I calculated the mean nearest-neighbour distances of 15 crystals of space group Cmmm that contain oxygen with PET-MAD-S 1.6, running UPET 0.3.1, and set out the values in the table below. The column of mean atomic masses stands apart from the others: its values follow from the composition alone.

```
crystal,mean atomic mass (u),mean nearest-neighbour distance (Å)
TiSiO4,23.3,1.82
ZrSi3O8,25.3,1.81
ZrSiO4,30.6,1.84
TiNbO4,34.1,1.98
NbRuO4,43.0,2.00
HfSiO4,45.1,1.84
Nb3WO8,49.2,2.00
WTeO6,50.9,1.90
La2ScTaO7,56.0,2.13
NbBiO4,61.0,2.04
TaInS2O2,65.3,2.16
Hf3WO8,70.6,2.03
HfNb2Pb3O9,75.3,2.20
TaBiO4,75.7,2.04
La4TeSO4,77.9,2.59
```

On the whole, crystals with a higher mean atomic mass also have a larger mean nearest-neighbour distance, although the rule is not without exceptions. A counterexample: Hf3WO8 (mean atomic mass 70.6 u, mean nearest-neighbour distance 2.03 Å) and La2ScTaO7 (mean atomic mass 56.0 u, mean nearest-neighbour distance 2.13 Å). The mean atomic mass of Hf3WO8 is higher, yet its mean nearest-neighbour distance is smaller. I find another exception in WTeO6 and NbRuO4. With a mean atomic mass of 50.9 u, WTeO6 exceeds NbRuO4 (43.0 u), but the mean nearest-neighbour distance of WTeO6, 1.90 Å, is smaller than the 2.00 Å found for NbRuO4. The largest mean nearest-neighbour distance in the table belongs to La4TeSO4 and the smallest to ZrSi3O8.